Calculations with PBEsol in the unnamed plane-wave code yield the Debye temperature, electronic permittivity and birefringence of 16 crystals of space group I-4, which the table collects. Whether every one of these crystals can actually be made is not settled by such calculations. Some are known only on paper.

```
crystal	elastic Debye temperature (K)	electronic relative permittivity	birefringence, extraordinary less ordinary index
GaAgSiSe4	214.2	7.9	-0.0020
Si4SnC5	893.0	7.8	0.0140
AlAg2BS4	298.9	7.0	-0.1018
AlAgSiS4	296.1	5.7	-0.0021
SiGe5N8	660.3	5.6	-0.0027
Zn2GaPN4	649.6	5.6	-0.0138
Li2BeSnS4	339.6	5.3	0.0947
LuYV2O8	475.9	5.2	-0.1112
Si5GeN8	914.5	4.9	0.0005
Al4GaN5	823.0	4.9	-0.0016
Mg2SiGeN4	707.1	4.8	0.0818
Na2AlGaS4	253.4	4.5	-0.0014
CsSb4F13	168.9	2.8	0.0060
BPO4	690.4	2.6	0.0065
GaPO4	333.6	2.5	0.0133
AlPO4	411.0	2.2	0.0037
```

Knowing the Debye temperature of a crystal here says little about its birefringence. Of the crystals in the table, Si5GeN8 has the highest Debye temperature, 914.5 K, and CsSb4F13 the lowest Debye temperature, 168.9 K.